For 11 point defects in crystals that contain zinc we calculated the distance to the site's neighbours and change in volume per atom with PET-OMat-S+D3(BJ), using UPET, and the results are collected in the table below.

```
crystal	crystal structure	defect	mean distance to neighbours (Å)	change in volume (%)
ZnHg4Se5	R3m	25% Ga	2.532	-2.2
MgZn2CdS4	P3m1	25% P	2.479	-0.5
MgZn3O4	P-43m	Cu-doped, cell of 32 atoms	1.993	-0.3
MgZnH4O4	C2/m	Ga-doped, cell of 40 atoms	2.027	-0.3
MgZnO2	P3m1	11.1% Al	1.801	-0.2
ZnTe	zinc blende	Sb-doped, cell of 32 atoms	2.557	0.1
ZnCdW2O8	P2	6.25% F	2.294	1.1
ZnSiO3	R32	Al-doped, cell of 40 atoms	1.929	1.1
ZnCdTeSe	R3m	Ga-doped, cell of 28 atoms	2.682	1.2
ZnBe3O4	I-42m	Li-doped, +0.5% biaxial strain in the (001) plane, cell of 40 atoms	1.849	1.9
ZnS	wurtzite	25% Te	2.566	10.4
```

Across this set, knowing the distance to the site's neighbours of a crystal says little about its change in volume per atom. ZnHg4Se5 with 25% Ga and ZnS with 25% Te differ little in distance to the site's neighbours, at 2.532 Å and 2.566 Å, but clearly in change in volume per atom, at -2.2 % and 10.4 %. At one end of the range sits ZnS with 25% Te, whose change in volume per atom is 10.4 %, and at the other end sits ZnHg4Se5 with 25% Ga, with -2.2 %.